## Computed maximum atomic spin moment and gap between filled and empty levels for oxygen vacancies in crystals that contain oxygen

Below are 10 oxygen vacancies in crystals that contain oxygen with their maximum atomic spin moment and gap between filled and empty levels. All values were calculated with r2SCAN in the unnamed code. The crystal structures themselves come from an earlier relaxation with PBEsol.

| crystal | crystal structure | defect | max. spin moment of an atom (μB) | gap between filled and empty levels (eV) |
|---|---|---|---|---|
| Gd2O3 | P-3m1 | O vacancy (6-fold site), cell of 29 atoms | 6.822 | 0.97 |
| K6MnO4 | P6_3mc | O vacancy (8-fold site), cell of 43 atoms | 3.804 | 0.05 |
| ScFeO3 | R32 | O vacancy (next to 2 Fe), cell of 39 atoms | 3.772 | 0.36 |
| MgCoO2 | Pc | O vacancy (next to 3 Co and 1 Mg), cell of 31 atoms | 2.334 | 1.02 |
| Sr2LaRuO6 | R-3 | O vacancy, cell of 29 atoms | 1.332 | 0.00 |
| LuV4AgO12 | P-1 | O vacancy (site 6 of 6), cell of 35 atoms | 1.083 | 0.48 |
| Hf2TiVO8 | Pm | O vacancy (site 1 of 8), cell of 23 atoms | 0.751 | 0.23 |
| NaV3O8 | P2_1/m | O vacancy (site 6 of 8), cell of 47 atoms | 0.706 | 0.00 |
| ZrHfTi2O8 | C222 | O vacancy (next to 2 Ti and 1 Zr), cell of 35 atoms | 0.206 | 0.00 |
| CsNbWO6 | Imma | O vacancy (next to 2 Nb), cell of 35 atoms | 0.186 | 0.00 |

In most cases a larger maximum atomic spin moment goes with a larger gap between filled and empty levels, although there are exceptions. Take the O vacancy in K6MnO4 and the O vacancy in LuV4AgO12, which do not fit: the maximum atomic spin moment of the O vacancy in K6MnO4 is larger (3.804 μB, against 1.083 μB for the O vacancy in LuV4AgO12), whilst its gap between filled and empty levels is smaller (0.05 eV, against 0.48 eV).